Crystals of space group P4/mmm that contain sulfur: calculated lattice parameter a, minimum optical phonon frequency and density

The table lists the lattice parameter a, minimum optical phonon frequency and density of 9 crystals of space group P4/mmm that contain sulfur. We calculate all values with LDA in VASP.

| crystal | a (Å) | min. optical phonon at Γ (cm⁻¹) | density (g/cm³) |
|---|---|---|---|
| GaCuS2 | 3.4987 | 68.23 | 5.50 |
| Mg3ZnS4 | 3.6031 | 32.14 | 3.35 |
| Ge2SeS | 3.8334 | -111.63 | 5.35 |
| Cd2SeS | 3.8666 | 42.29 | 6.81 |
| NaTaSO2 | 3.8977 | -149.77 | 5.96 |
| GeSnS2 | 3.9083 | -146.40 | 5.03 |
| Sn2SeS | 4.1052 | -57.89 | 5.91 |
| SnPbSeS | 4.1565 | -94.21 | 7.14 |
| Pb2SeS | 4.2109 | 24.98 | 8.26 |

With 8.26 g/cm³, Pb2SeS reaches the highest density of the set. Mg3ZnS4 marks the other end with 3.35 g/cm³. A larger lattice parameter a mostly goes with a higher density in this set. Compared with GaCuS2, GeSnS2 has a larger lattice parameter a (3.9083 Å against 3.4987 Å), yet a lower density (5.03 g/cm³ against 5.50 g/cm³), contrary to the trend. Sn2SeS and Cd2SeS form another exception. Sn2SeS has the larger lattice parameter a (4.1052 Å versus 3.8666 Å), yet its density is lower (5.91 g/cm³ versus 6.81 g/cm³). Along the series Ge2SeS 5.35 g/cm³, Sn2SeS 5.91 g/cm³, Pb2SeS 8.26 g/cm³, only one element changes, moving down a group, and the density rises at each step.

We list imaginary phonon frequencies as negative numbers. Any negative entry therefore indicates that the structure is unstable in the form given.